This page collects calculated values of band gap and mean nearest-neighbour distance for 15 crystals of three elements. All calculations were carried out in VASP 6.6.1 with r2SCAN.

```
crystal                     band gap (eV)  mean nearest-neighbour distance (Å)
TaNbCo6 (P4/mmm)                      0.0                                 2.55
LuCN (C2/m)                           1.1                                 1.69
NaCrO2 (C2/m)                         2.6                                 2.10
TlCuSe2 (P-4m2)                       0.0                                 2.49
Li3MgGa4 (P-4m2)                      0.0                                 2.75
ZnSiO3 (R-3c)                         3.2                                 1.69
Si2SnN4 (Pm)                          2.7                                 1.77
SrSnSe3 (cubic perovskite)            0.0                                 2.86
HfW3Si5 (Cm)                          0.0                                 2.56
Hf4C3N (Pm-3m)                        0.0                                 2.30
Ga4Sb3P (Pmm2)                        0.3                                 2.51
YbPd2Pb2 (I4/mmm)                     0.0                                 2.86
ZrCuSi2 (P4/nmm)                      0.0                                 2.53
SiGe2Sn (P6_3mc)                      0.0                                 2.48
Zr2SiGe (Immm)                        0.0                                 2.73
```

Crystals with a larger band gap tend to have a smaller mean nearest-neighbour distance, although the trend is not without exceptions. The trend does not hold for Ga4Sb3P and Hf4C3N. Although the band gap of Ga4Sb3P is larger (0.3 eV compared with 0.0 eV), its mean nearest-neighbour distance of 2.51 Å is larger than the 2.30 Å of Hf4C3N.